Calculations with PBE in VASP 6.6.1 gave the change in volume per atom, maximum gap near the Fermi level and distance to the site's neighbours of the 9 point defects in crystals that contain antimony in this table.

```
crystal	crystal structure	defect	change in volume (%)	max. gap near the Fermi level (eV)	mean distance to neighbours (Å)
Ba2AgSb	Heusler	Cd-doped, cell of 32 atoms	0.73	0.279	3.702
Al2Ga3Sb5	Cm	16.7% Mg	1.20	0.379	2.787
CdSbS2Cl	Pnma	12.5% Se	0.15	1.510	2.677
AlSb	wurtzite	Zn-doped, cell of 36 atoms	-0.31	0.883	2.660
K3Au3Sb2	R-3m	Zn-doped, cell of 32 atoms	-0.64	0.956	2.625
Na2AgSb	Cmcm	25% Ge	-2.85	0.331	2.595
InAlSb2	P-4m2	Ge-doped, cell of 32 atoms	-1.38	0.272	2.590
Al4SbAs3	Amm2	16.7% Ge	-1.06	0.549	2.466
B2SbAs	P-4m2	25% Ge	0.07	0.708	2.129
```

The distance to the site's neighbours ranges from 2.129 Å for B2SbAs with 25% Ge to 3.702 Å for Cd-doped Ba2AgSb. Crystals with a larger change in volume per atom mostly have a larger distance to the site's neighbours. B2SbAs with 25% Ge breaks this tendency: its change in volume per atom is larger than that of Na2AgSb with 25% Ge (0.07 % against −2.85 %), yet its distance to the site's neighbours is smaller (2.129 Å against 2.595 Å).